For 8 crystals of space group P2/m, the table shows maximum zone-centre phonon frequency without LO shift and shear modulus. These are results of PET-OMAD-S calculations run in UPET.

\begin{tabular}{lrr}
\hline
crystal & max. phonon at Γ, no LO shift (cm⁻¹) & shear modulus (GPa) \\
\hline
ZrW3O8 & 725.36 & 106.98 \\
Nb2PNO & 721.59 & 46.70 \\
Si5Sn & 485.95 & 41.22 \\
Zn3Pt4Si3 & 387.31 & 50.12 \\
Al2CuPt & 358.35 & 58.54 \\
GaCu7 & 248.89 & 43.85 \\
Zn3Pt4Ge3 & 238.06 & 40.94 \\
Zn3Pt4Sn3 & 215.36 & 36.19 \\
\hline
\end{tabular}

As a rule, though with exceptions, a crystal with a higher shear modulus here also has a higher maximum zone-centre phonon frequency without LO shift. Al2CuPt goes against this. Its shear modulus is higher than that of Nb2PNO (58.54 GPa against 46.70 GPa), yet its maximum zone-centre phonon frequency without LO shift is lower (358.35 cm⁻¹ against 721.59 cm⁻¹). The maximum zone-centre phonon frequency without LO shift decreases step by step in Zn3Pt4Si3 387.31 cm⁻¹, Zn3Pt4Ge3 238.06 cm⁻¹, Zn3Pt4Sn3 215.36 cm⁻¹, a series in which one element descends one group. For Si5Sn and Zn3Pt4Ge3 the shear modulus is nearly equal, 41.22 GPa against 40.94 GPa, whilst the maximum zone-centre phonon frequency without LO shift is 485.95 cm⁻¹ against 238.06 cm⁻¹. The 4 crystals that contain platinum have a mean maximum zone-centre phonon frequency without LO shift of 299.77 cm⁻¹. The others average 545.45 cm⁻¹.